**Distance to the site's neighbours, change in volume per atom and substitution energy across lead-doped crystals**

Table entries give the distance to the site's neighbours, change in volume per atom and substitution energy for 13 lead-doped crystals. These values come from PET-OMat-S calculations carried out in UPET.

<table>
<tr><th>crystal</th><th>crystal structure</th><th>defect</th><th>mean distance to neighbours (Å)</th><th>change in volume (%)</th><th>substitution energy (eV)</th></tr>
<tr><td>Nb3In</td><td>Pm-3n</td><td>Pb-doped, cell of 32 atoms</td><td>3.02</td><td>0.316</td><td>0.4</td></tr>
<tr><td>MnPtSb</td><td>half-Heusler</td><td>Pb-doped, cell of 24 atoms</td><td>2.77</td><td>0.442</td><td>0.9</td></tr>
<tr><td>InP</td><td>I-4m2</td><td>Pb-doped, −0.5% biaxial strain in the (001) plane, cell of 32 atoms</td><td>2.66</td><td>0.663</td><td>1.2</td></tr>
<tr><td>Fe3Sn</td><td>Fm-3m</td><td>Pb-doped, cell of 32 atoms</td><td>2.65</td><td>0.876</td><td>1.4</td></tr>
<tr><td>Nb</td><td>bcc</td><td>Pb-doped, cell of 32 atoms</td><td>2.97</td><td>0.997</td><td>0.6</td></tr>
<tr><td>InAlSb2</td><td>R3m</td><td>Pb-doped, cell of 28 atoms</td><td>2.96</td><td>1.171</td><td>0.8</td></tr>
<tr><td>GaIn3P4</td><td>Amm2</td><td>Pb-doped, −0.75% biaxial strain in the (001) plane, cell of 32 atoms</td><td>2.68</td><td>1.542</td><td>1.6</td></tr>
<tr><td>V3Al</td><td>Pm-3n</td><td>Pb-doped, cell of 32 atoms</td><td>2.82</td><td>1.829</td><td>1.3</td></tr>
<tr><td>Ta3Ga2</td><td>P4/mbm</td><td>Pb-doped, cell of 30 atoms</td><td>2.80</td><td>2.104</td><td>2.9</td></tr>
<tr><td>LuAl3</td><td>P6_3/mmc</td><td>Pb-doped, cell of 24 atoms</td><td>3.07</td><td>2.833</td><td>1.1</td></tr>
<tr><td>SrTiO3</td><td>I4/mcm</td><td>Pb-doped, cell of 40 atoms</td><td>2.13</td><td>2.967</td><td>7.9</td></tr>
<tr><td>AlIn2Sb3</td><td>P3m1</td><td>Pb-doped, cell of 24 atoms</td><td>3.02</td><td>2.983</td><td>0.6</td></tr>
<tr><td>LiCl</td><td>rock salt</td><td>Pb-doped, cell of 32 atoms</td><td>2.87</td><td>8.134</td><td>4.4</td></tr>
</table>

A larger distance to the site's neighbours usually goes together with a lower substitution energy in this table. The tendency does not hold for Pb-doped LiCl and Pb-doped InP: Pb-doped LiCl has the larger distance to the site's neighbours, 2.87 Å against 2.66 Å, but a higher substitution energy, 4.4 eV against 1.2 eV. Pb-doped LuAl3 and Pb-doped Nb form a second exception. Pb-doped LuAl3 has the larger distance to the site's neighbours of the two, at 3.07 Å against 2.97 Å. Its substitution energy, however, is higher than that of Pb-doped Nb, at 1.1 eV against 0.6 eV. The substitution energy ranges from 0.4 eV for Pb-doped Nb3In to 7.9 eV for Pb-doped SrTiO3. The defects carry no charge. Their energies are for exchange of atoms with the pure elements.